For 7 crystals that contain nickel, the table gives the net spin moments per atom as calculated with MS0. The calculations were run in VASP 6.6.1. These values were computed on structures that had already been relaxed with PBEsol. Unlike the other columns, the mean atomic mass was not calculated but taken from the formula.

```
crystal           net moment per atom (μB)  mean atomic mass (u)
NiO (R-3m)                           0.000                  37.3
AlNi7 (I4/mmm)                       0.541                  54.7
CoNi7 (Fm-3m)                        0.866                  58.7
CoNi (P4/mmm)                        1.228                  58.8
Co4Ni (C2/m)                         1.564                  58.9
Co7Ni (Fm-3m)                        1.634                  58.9
MnGaNi2 (I4/mmm)                     1.119                  60.5
```

On the whole, the net spin moment per atom tends to be larger where the mean atomic mass is higher. Compare MnGaNi2 and Co4Ni: the mean atomic mass is higher for MnGaNi2 (60.5 u, against 58.9 u), but the net spin moment per atom is smaller (1.119 μB, against 1.564 μB). The 4 crystals that contain cobalt have a mean net spin moment per atom of 1.323 μB, the others one of 0.553 μB.